# Distance to the site's neighbours and change in volume per atom of point defects in crystals that contain silicon

VASP calculations with PBEsol gave the distance to the site's neighbours and change in volume per atom of the 10 point defects in crystals that contain silicon set out in the table.

| crystal | crystal structure | defect | mean distance to neighbours (Å) | change in volume (%) |
|---|---|---|---|---|
| CoSi | R3 | 25% Fe, +1.6% biaxial strain in the (111) plane | 2.528 | 0.144 |
| HfTi3Si8 | Amm2 | Ge-doped, cell of 36 atoms | 2.795 | 0.486 |
| ZrHfCo4Si4 | P4/mmm | 12.5% Ge | 2.289 | 0.932 |
| Si4SnC5 | P3m1 | P-doped, cell of 40 atoms | 2.191 | 2.746 |
| ZnSiO3 | R32 | 12.5% Al | 1.919 | 0.648 |
| NiSiAs | half-Heusler | Ga-doped, cell of 24 atoms | 2.500 | 0.325 |
| NbSi3C4 | P3m1 | 6.25% N | 1.944 | −0.511 |
| Si | R-3m | 3.12% P, −2% biaxial strain in the (111) plane | 2.313 | −0.075 |
| Cr3Si | Pm-3n | Sn-doped, cell of 32 atoms | 2.605 | 2.436 |
| Al2Ga2SiO8 | Cm | 12.5% N | 1.873 | 2.166 |

Change in volume per atom runs from −0.511 % for NbSi3C4 with 6.25% N up to 2.746 % for P-doped Si4SnC5. In this table there is no clear relation between change in volume per atom and distance to the site's neighbours.